### Calculated elastic constant C11, elastic constant C13 and shear modulus of crystals that contain oxygen

Calculations with SevenNet-0 in SevenNet 0.13.0 provided the elastic constant C11, elastic constant C13 and shear modulus of the 8 crystals that contain oxygen in the table. The column of mean atomic masses follows from the formulas and requires no calculation of the crystals.

```
crystal    structure  C11 (GPa)  mean atomic mass (u)  C13 (GPa)  shear modulus (GPa)
LaYNi2O6      P4/mmm      317.3                  44.1       84.5                 77.9
Sr2HfTaO6     P4/mmm      314.5                  63.1       89.1                 71.4
GdGaO3           R3c      278.1                  55.0       74.9                 62.9
YAlIn2O6          R3      269.9                  44.2      104.7                 64.2
SrGe2PbO6     P4/mmm      249.6                  53.6      108.8                 95.3
ZrHfSn2O6        R3m      185.1                  60.3       51.7                 38.2
CuScO2          R-3m      181.1                  35.1       96.9                 42.9
NaH6SeO6F         R3       56.8                  14.9       26.3                 16.6
```

Crystals with a higher elastic constant C13 tend to have a higher shear modulus, although not without exception. One deviation concerns YAlIn2O6 and LaYNi2O6: with 104.7 GPa against 84.5 GPa, YAlIn2O6 has the higher elastic constant C13, yet its shear modulus, 64.2 GPa, is lower than the 77.9 GPa of LaYNi2O6. The highest elastic constant C13 in the table is found for SrGe2PbO6, with 108.8 GPa. The lowest elastic constant C13 is that of NaH6SeO6F, with 26.3 GPa.